This table collects calculated elastic constant C44 and c-axis product of resistivity and mean free path for 12 crystals of space group P4/mmm, obtained with PBEsol in the unnamed code.

```
crystal   C44 (GPa)  c-axis product of resistivity and mean free path (×10⁻¹⁶ Ω m²)
In2CuRh          61                                                            8.86
TaW2Mo3         114                                                            8.03
TiVB2            83                                                            8.38
TiNb2Al          62                                                           11.10
Ta3In           104                                                           25.26
ZrHfCN          172                                                           10.45
ZrTaSi2          28                                                           13.75
Ta2AlRu3        106                                                           60.91
ZrTiC2          162                                                           24.62
PtWMo2          193                                                            5.27
NiRuSi4          73                                                           19.50
Ti2GaMo          54                                                           16.16
```

The data give no sign of a clear connection between c-axis product of resistivity and mean free path and elastic constant C44. Averaged over the 4 crystals that contain tantalum, the c-axis product of resistivity and mean free path is 26.99 ×10⁻¹⁶ Ω m², compared with 13.04 ×10⁻¹⁶ Ω m² for the rest. Of all entries, Ta2AlRu3 has the largest c-axis product of resistivity and mean free path, 60.91 ×10⁻¹⁶ Ω m², and PtWMo2 the smallest, 5.27 ×10⁻¹⁶ Ω m².